Computed values of the defect formation energy, outward shift of the neighbours and gap between filled and empty levels are given for 10 point defects in crystals that contain aluminium. We used PBEsol within VASP.

```json
[
  {"crystal": "Al2SnPbO6", "crystal structure": "R3", "defect": "Sn vacancy, cell of 39 atoms", "defect formation energy (eV)": 4.928, "mean outward shift of neighbours (Å)": 0.22, "gap between filled and empty levels (eV)": 0.12},
  {"crystal": "AlGaO3", "crystal structure": "R-3", "defect": "Ga-on-Al antisite, cell of 40 atoms", "defect formation energy (eV)": 3.062, "mean outward shift of neighbours (Å)": 0.05, "gap between filled and empty levels (eV)": 3.92},
  {"crystal": "Na2AlGaO4", "crystal structure": "C2/m", "defect": "Ga-on-Al antisite, cell of 32 atoms", "defect formation energy (eV)": 2.825, "mean outward shift of neighbours (Å)": 0.06, "gap between filled and empty levels (eV)": 3.69},
  {"crystal": "Sc3Al3Ga2P8", "crystal structure": "Cmm2", "defect": "Ga-on-P antisite (next to 2 Al, 1 Ga and 1 Sc), cell of 32 atoms", "defect formation energy (eV)": 2.578, "mean outward shift of neighbours (Å)": -0.01, "gap between filled and empty levels (eV)": 0.00},
  {"crystal": "AlGa5Sb6", "crystal structure": "C222", "defect": "Al-on-Sb antisite (next to 1 Al and 3 Ga), cell of 24 atoms", "defect formation energy (eV)": 1.591, "mean outward shift of neighbours (Å)": -0.10, "gap between filled and empty levels (eV)": 0.00},
  {"crystal": "NaLiAl2O4", "crystal structure": "C2/m", "defect": "Na-on-Li antisite, cell of 32 atoms", "defect formation energy (eV)": 0.795, "mean outward shift of neighbours (Å)": 0.04, "gap between filled and empty levels (eV)": 5.56},
  {"crystal": "Al2AsP", "crystal structure": "P-4m2", "defect": "As-on-P antisite, cell of 32 atoms", "defect formation energy (eV)": 0.267, "mean outward shift of neighbours (Å)": 0.06, "gap between filled and empty levels (eV)": 1.13},
  {"crystal": "AlGaAsP", "crystal structure": "P3m1", "defect": "P-on-As antisite, cell of 36 atoms", "defect formation energy (eV)": -0.294, "mean outward shift of neighbours (Å)": -0.06, "gap between filled and empty levels (eV)": 1.05},
  {"crystal": "AlIn4As5", "crystal structure": "Imm2", "defect": "Al-on-In antisite (site 1 of 2), cell of 30 atoms", "defect formation energy (eV)": -0.431, "mean outward shift of neighbours (Å)": -0.14, "gap between filled and empty levels (eV)": 0.07},
  {"crystal": "Al2In2AsP3", "crystal structure": "Pm", "defect": "Al-on-In antisite (next to 1 As and 3 P), cell of 32 atoms", "defect formation energy (eV)": -0.763, "mean outward shift of neighbours (Å)": -0.14, "gap between filled and empty levels (eV)": 0.98}
]
```

Crystals with a larger outward shift of the neighbours tend to have a higher defect formation energy. The trend is not strict. Compare the As-on-P antisite in Al2AsP with the Ga-on-P antisite in Sc3Al3Ga2P8. The outward shift of the neighbours is larger for the As-on-P antisite in Al2AsP (0.06 Å against -0.01 Å). The defect formation energy is lower for the As-on-P antisite in Al2AsP (0.267 eV against 2.578 eV).

Defect energies are for neutral defects. Atoms are exchanged with the pure elements.